## Defect formation energy and maximum shift of a host atom of point defects in crystals that contain cadmium

For 6 point defects in crystals that contain cadmium, the defect formation energy and maximum shift of a host atom given here were calculated with PET-OMat-S, using UPET.

| crystal | crystal structure | defect | defect formation energy (eV) | max. shift of a host atom (Å) |
|---|---|---|---|---|
| MgCd2SeS2 | Cm | Se vacancy, −2.4% biaxial strain in the (11-20) plane, cell of 23 atoms | 2.202 | 0.70 |
| Al2CdSe4 | I-4 | Cd interstitial, cell of 36 atoms | 1.807 | 0.29 |
| CdSe | Cmc2_1 | Cd interstitial, −0.8% biaxial strain in the (11-20) plane, cell of 33 atoms | 1.708 | 0.16 |
| Cd2SeS | P-4m2 | S-on-Se antisite, +1.5% biaxial strain in the (001) plane, cell of 32 atoms | -0.050 | 0.09 |
| ZnCd3Se2S2 | Cm | Zn vacancy, cell of 31 atoms | 3.343 | 0.55 |
| Mg4CdS5 | R3m | S vacancy (site 4 of 5), cell of 29 atoms | 3.600 | 0.79 |

A tendency can be seen for the defect formation energy to be higher in those crystals whose maximum shift of a host atom is larger. The tendency does not hold for the Se vacancy in MgCd2SeS2 and the Zn vacancy in ZnCd3Se2S2. With a maximum shift of a host atom of 0.70 Å, the Se vacancy in MgCd2SeS2 exceeds the Zn vacancy in ZnCd3Se2S2 (0.55 Å) in this respect, but its defect formation energy of 2.202 eV is lower than that of the Zn vacancy in ZnCd3Se2S2, which is 3.343 eV. Of all entries, the maximum shift of a host atom is largest for the S vacancy in Mg4CdS5 and smallest for the S-on-Se antisite in Cd2SeS, the values being 0.79 Å and 0.09 Å respectively.